**Minimum direct gap and lattice parameter a calculated for crystals of space group P-4m2 that contain bismuth**

Using the unnamed code, the minimum direct gap and lattice parameter a of the 6 crystals of space group P-4m2 that contain bismuth collected in this table were computed with r2SCAN. The mean atomic mass is not a calculated result but follows directly from the chemical formula.

| crystal | mean atomic mass (u) | minimum direct gap (eV) | a (Å) |
|---|---|---|---|
| Al2BiAs | 84.5 | 0.6 | 4.2484 |
| Al2GaBiSb4 | 102.5 | 0.7 | 4.4331 |
| ZrTiCo2Bi2 | 112.5 | 1.1 | 4.3076 |
| NbBiO4 | 61.0 | 1.1 | 3.5825 |
| Al6BiSb5 | 81.6 | 1.4 | 4.3919 |
| TaBiO4 | 75.7 | 1.7 | 3.5765 |

There is a general tendency for the lattice parameter a to be larger where the mean atomic mass is higher. An exception is Al2BiAs: its mean atomic mass (84.5 u) is higher than that of Al6BiSb5 (81.6 u), yet its lattice parameter a, 4.2484 Å, is smaller than that of Al6BiSb5 (4.3919 Å). Of all entries, TaBiO4 has the smallest lattice parameter a at 3.5765 Å, whereas Al2GaBiSb4 reaches 4.4331 Å, the largest lattice parameter a listed.